### Computed Fermi velocity and density of states near the Fermi level for crystals that contain silver

For 17 crystals that contain silver, we calculated the Fermi velocity and density of states near the Fermi level with PBE, using Elk 10.4.9, and the results are collected in the table below. The calculations start from structures that had already been relaxed with PBEsol. The column for mean atomic mass is derived from each formula and does not depend on the calculations.

| crystal | structure | mean Fermi velocity (×10⁵ m/s) | DOS within 0.2 eV of the Fermi level (states/eV per atom) | mean atomic mass (u) |
|---|---|---|---|---|
| AgRu | P4/mmm | 3.8 | 1.35 | 104.47 |
| AgPd3 | I4/mmm | 2.5 | 1.27 | 106.78 |
| AgRu3 | P4/mmm | 3.7 | 1.27 | 102.77 |
| ScAg | CsCl type | 4.4 | 0.84 | 76.41 |
| Zr2Ag | I4/mmm | 4.1 | 0.66 | 96.77 |
| TiAgPdSi | F-43m | 2.6 | 0.64 | 72.56 |
| InNiAg2 | P3m1 | 5.5 | 0.52 | 97.31 |
| Ag2HgSn | F-43m | 10.0 | 0.41 | 133.76 |
| AgPt | R-3m | 8.5 | 0.40 | 151.48 |
| AgPt | NiAs type | 8.6 | 0.39 | 151.48 |
| Li3Ag | Fm-3m | 7.5 | 0.37 | 32.17 |
| CuAgGe2 | P-3m1 | 9.2 | 0.35 | 79.17 |
| CuAgSn2 | P-3m1 | 10.7 | 0.34 | 102.21 |
| InAgSe2 | R-3m | 4.6 | 0.31 | 95.16 |
| Ag3Sb | Pmm2 | 9.2 | 0.28 | 111.34 |
| CdAg2Au | Heusler | 13.6 | 0.27 | 131.28 |
| Cu2AgSn | F-43m | 12.3 | 0.22 | 88.42 |

As a rule, though not without exceptions, a higher density of states near the Fermi level goes along with a lower Fermi velocity in this set. The trend does not hold for Ag2HgSn and InAgSe2. Although the density of states near the Fermi level of Ag2HgSn, 0.41 states/eV per atom, is higher than that of InAgSe2, 0.31 states/eV per atom, its Fermi velocity is higher, at 10.0 ×10⁵ m/s against 4.6 ×10⁵ m/s. Averaged over the 3 crystals that contain copper, the density of states near the Fermi level is 0.30 states/eV per atom, compared with 0.64 states/eV per atom for the remaining ones. Among these crystals, AgRu has the highest density of states near the Fermi level at 1.35 states/eV per atom, while Cu2AgSn has the lowest at 0.22 states/eV per atom.